### Crystals of three elements: transverse speed of sound, elastic constant C44 and volume per atom

Each of the 12 crystals of three elements in the table was calculated with PET-MAD-S 1.6 in UPET, and the table gives the resulting transverse speed of sound, elastic constant C44 and volume per atom.

```
crystal	structure	transverse speed of sound (km/s)	C44 (GPa)	volume per atom (Å³)
MgSn2As2	R-3m	2.2	27.09	24.20
LaOs4Bi12	Im-3	1.9	30.98	27.07
La3Pt3Sb4	I-43d	1.8	32.75	25.16
Zr3CN2	P-3m1	4.6	169.20	12.48
CaAlAs	P3m1	3.1	37.29	24.35
Ti3NbN4	P4/mmm	4.6	83.50	9.87
Ta2Nb3C5	R-3m	3.5	184.45	11.25
Ga3InSb4	P3m1	2.2	21.92	30.42
LuRu3Si2	P6/mmm	3.3	118.34	15.51
AlInS3	R32	3.2	36.76	19.68
BaSbH	R3m	1.8	24.33	30.25
Zr3CN	R-3	4.0	105.21	14.94
```

Among these crystals, Ta2Nb3C5 has the highest elastic constant C44, 184.45 GPa, and Ga3InSb4 has the lowest, 21.92 GPa. On the whole, volume per atom and elastic constant C44 move in opposite directions here: where the volume per atom is larger, the elastic constant C44 is mostly lower. A departure from this pattern is seen for La3Pt3Sb4 and MgSn2As2. Their volumes per atom are 25.16 Å³ and 24.20 Å³, so La3Pt3Sb4 has the larger volume per atom, but the elastic constants C44 are 32.75 GPa and 27.09 GPa, so the elastic constant C44 of La3Pt3Sb4 is higher. Separating the table into crystals that contain carbon and those that do not gives mean elastic constants C44 of 152.95 GPa for the 3 in the first group and 45.88 GPa for the rest.